### Results for crystals of space group I4/mmm: transverse speed of sound, Young's modulus and Poisson's ratio

For 11 crystals of space group I4/mmm, the table gives the transverse speed of sound, Young's modulus and Poisson's ratio as we calculate them with SevenNet-l3i5, using SevenNet.

\begin{tabular}{lrrr}
\hline
crystal & transverse speed of sound (km/s) & Young's modulus (GPa) & Poisson's ratio \\
\hline
Sr5Ca3 & 1.59 & 16 & 0.319 \\
BaVBi2 & 1.35 & 37 & 0.332 \\
Ag8Sn & 1.21 & 40 & 0.419 \\
K2CaF4 & 2.93 & 52 & 0.263 \\
Cu2Pt2Te3S & 1.74 & 81 & 0.373 \\
Au3Pd5 & 1.75 & 119 & 0.373 \\
Sc3In2N5 & 4.27 & 273 & 0.262 \\
TiTa2Mo2C5 & 3.47 & 324 & 0.316 \\
Zr3C2N & 4.59 & 352 & 0.251 \\
Hf3C2N & 3.48 & 388 & 0.246 \\
Ti3C2N & 5.77 & 409 & 0.227 \\
\hline
\end{tabular}

Sr5Ca3 gives the lowest Young's modulus we find in this table, 16 GPa, while Ti3C2N gives the highest Young's modulus, 409 GPa. Crystals with a higher Young's modulus mostly have a higher transverse speed of sound as well. The tendency does not hold for Ag8Sn and Sr5Ca3. Although Ag8Sn has the higher Young's modulus of the two, 40 GPa against 16 GPa, its transverse speed of sound of 1.21 km/s is lower than the 1.59 km/s of Sr5Ca3.